We report the densities of 10 crystals of space group P6/mmm, calculated at the PBE level with VASP. The mean atomic mass comes from the formula alone and needs no calculation.

| crystal | density (g/cm³) | mean atomic mass (u) |
|---|---|---|
| GaB5 | 4.09 | 20.6 |
| NaCa2H2 | 1.13 | 21.0 |
| BaC5 | 5.04 | 32.9 |
| As2S | 5.36 | 60.6 |
| V3Se4F | 5.64 | 61.0 |
| GaInO | 3.85 | 66.8 |
| Rb3TaP2 | 4.97 | 83.2 |
| Hf2SiBr | 8.16 | 116.2 |
| CuAu | 12.65 | 130.3 |
| NbRe2 | 15.89 | 155.1 |

As a general tendency, the density is higher in crystals whose mean atomic mass is higher. For GaInO and BaC5 the pattern is reversed: GaInO leads in mean atomic mass (66.8 u against 32.9 u), yet its density is lower (3.85 g/cm³ against 5.04 g/cm³). The lower density of GaInO compared with BaC5 follows from its volume per atom of 28.87 Å³ against 10.85 Å³, which outweighs its heavier atoms. At the two ends of the density range sit NbRe2, with 15.89 g/cm³, and NaCa2H2, with 1.13 g/cm³.